## How crystals of space group Cm compare in density, formation energy and mean nearest-neighbour distance

Using GPAW and PBE, we calculated the density, formation energy and mean nearest-neighbour distance for 10 crystals of space group Cm, and the table shows the results. One property here is not a result of the calculations at all: the mean atomic mass follows from the formula alone.

```
crystal,density (g/cm³),formation energy (eV/atom),mean atomic mass (u),mean nearest-neighbour distance (Å)
Si7Ge3C4,3.800,0.2018,33,2.019
Si7Ge3,3.212,0.0183,41,2.387
Ge13Sn,5.091,0.0160,76,2.506
Ag2As2Te2SeS3,4.568,0.0142,80,2.466
Mn2PI,5.144,-0.1988,67,2.456
Al4GaBAs6,4.024,-0.2802,53,2.352
In4Se2SBr,5.066,-0.3858,91,2.792
BaSrAlGa7,5.430,-0.4059,74,2.795
SnPb3TeSe3,7.322,-0.4698,138,2.966
MgCdTe2,4.626,-0.6672,98,2.827
```

No crystal in the table exceeds the mean nearest-neighbour distance of SnPb3TeSe3, at 2.966 Å, and none falls below that of Si7Ge3C4, at 2.019 Å. There is a clear tendency here for a larger mean nearest-neighbour distance to come with a higher mean atomic mass. The trend does not hold for BaSrAlGa7 and Ag2As2Te2SeS3. With 2.795 Å against 2.466 Å, BaSrAlGa7 is the one whose mean nearest-neighbour distance is larger, but its mean atomic mass is lower (74 u against 80 u).